MACE-MPA-0 calculations performed in MACE provide the maximum zone-centre phonon frequency without LO shift, bulk modulus and mean nearest-neighbour distance of the 8 crystals that contain tin collected here.

```
crystal             max. phonon at Γ, no LO shift (cm⁻¹)  bulk modulus (GPa)  mean nearest-neighbour distance (Å)
Ti2GeSnO8 (Cmm2)                                     761                 190                               1.9460
SrSn2PbO6 (Fm-3m)                                    737                 133                               2.2262
Cu3Sn (P6_3/mmc)                                     194                 105                               2.6378
Si4Ge2SnC3 (P3m1)                                    798                  98                               2.1498
Ni3AuSn4 (C2/m)                                      220                  93                               2.6048
MgAu4Sn (F-43m)                                      192                  84                               2.9551
Cu3AuSn4 (C2/m)                                      191                  71                               2.6374
LaCeCu2Sn2 (P-3m1)                                   171                  57                               2.8707
```

- Ti2GeSnO8 and LaCeCu2Sn2 mark the two ends of the bulk modulus range, at 190 GPa and 57 GPa respectively.
- A higher maximum zone-centre phonon frequency without LO shift is, for most entries, accompanied by a higher bulk modulus.
- The trend does not hold for Si4Ge2SnC3 and SrSn2PbO6. Although the maximum zone-centre phonon frequency without LO shift of Si4Ge2SnC3, 798 cm⁻¹, is higher than that of SrSn2PbO6, 737 cm⁻¹, the bulk modulus of Si4Ge2SnC3 (98 GPa) is lower than that of SrSn2PbO6 (133 GPa).
- Separating the 3 crystals that contain copper from the others gives mean bulk moduli of 78 GPa and 120 GPa, respectively.